In the table, 10 sheets that contain selenium appear with their effective hole mass and mean nearest-neighbour distance. Each value was calculated with r2SCAN in VASP.

| crystal | hole mass (mₑ) | mean nearest-neighbour distance (Å) |
|---|---|---|
| ZrSe2 | 0.203 | 2.698 |
| ZrHf3Se8 | 0.198 | 2.671 |
| Zr2Se3S | 0.229 | 2.635 |
| Zr2SeS3 | 0.253 | 2.586 |
| Mo2TeSe3 | 0.636 | 2.563 |
| Hg6TeSe2S3 | 0.274 | 2.550 |
| Al2TeSe | 0.253 | 2.520 |
| Ge3TeSeS4 | 0.404 | 2.444 |
| Pd2Pt2Te3Se4S | 2.304 | 2.434 |
| Ga2In2SeS3 | 3.545 | 2.393 |

The table showed a tendency for the mean nearest-neighbour distance to be smaller in crystals whose effective hole mass was larger. This did not hold for Mo2TeSe3 and Al2TeSe. Although the effective hole mass was larger for Mo2TeSe3 (0.636 mₑ) than for Al2TeSe (0.253 mₑ), the mean nearest-neighbour distance of Mo2TeSe3 (2.563 Å) was larger than that of Al2TeSe (2.520 Å). Taking only the 4 crystals that contain zirconium, we obtained a mean effective hole mass of 0.221 mₑ, compared with 1.236 mₑ for all others. At one end of the range stood Ga2In2SeS3, with an effective hole mass of 3.545 mₑ, the largest effective hole mass in the table. At the other end stood ZrHf3Se8, with 0.198 mₑ.